## Calculated volume per atom and formation energy of crystals that contain germanium

For 18 crystals that contain germanium, the volume per atom and formation energy were calculated with PBEsol using VASP. The results are tabulated below. No calculation was needed for the mean atomic mass, which followed from the formula.

| crystal | volume per atom (Å³) | mean atomic mass (u) | formation energy (eV/atom) |
|---|---|---|---|
| NbGeSnC (Pmm2) | 19.27 | 74 | 0.5333 |
| Ge3Sn5Pb4 (P3m1) | 33.39 | 137 | 0.1998 |
| AuIrGe2 (Pmn2_1) | 16.62 | 134 | -0.1394 |
| ZnGeAsP (I2_12_12_1) | 21.01 | 61 | -0.1594 |
| CuIrGe2 (Pnnm) | 15.59 | 100 | -0.1820 |
| CaCu2GeTe4 (Ama2) | 26.44 | 94 | -0.3002 |
| CoPt3Si2Ge2 (P4mm) | 14.24 | 106 | -0.4538 |
| LaRu3SiGe (P6_3/mmc) | 16.75 | 90 | -0.5323 |
| Ni3RuSi3Ge (Pm) | 12.56 | 54 | -0.5364 |
| Eu2AgGe (Heusler) | 24.52 | 121 | -0.5392 |
| Pd4Si3Ge (P2_1) | 14.86 | 73 | -0.5885 |
| PtIrSiGe (Pm) | 15.11 | 122 | -0.6236 |
| BaGe (Cmcm) | 31.93 | 105 | -0.6291 |
| Zr2Si3GeN8 (R3m) | 10.39 | 32 | -0.9386 |
| ZnCdGeO3 (P3m1) | 14.40 | 50 | -1.0469 |
| MnGeO3 (R3c) | 9.94 | 35 | -1.5483 |
| Al2Ge2O7 (C2/c) | 11.54 | 28 | -2.3613 |
| ZrHf2GeO8 (P-4m2) | 10.71 | 54 | -3.0137 |

Where the volume per atom was larger, the formation energy was usually higher too. BaGe (volume per atom 31.93 Å³, formation energy -0.6291 eV/atom) and CuIrGe2 (volume per atom 15.59 Å³, formation energy -0.1820 eV/atom) did not fit: the crystal with the larger volume per atom had the lower formation energy.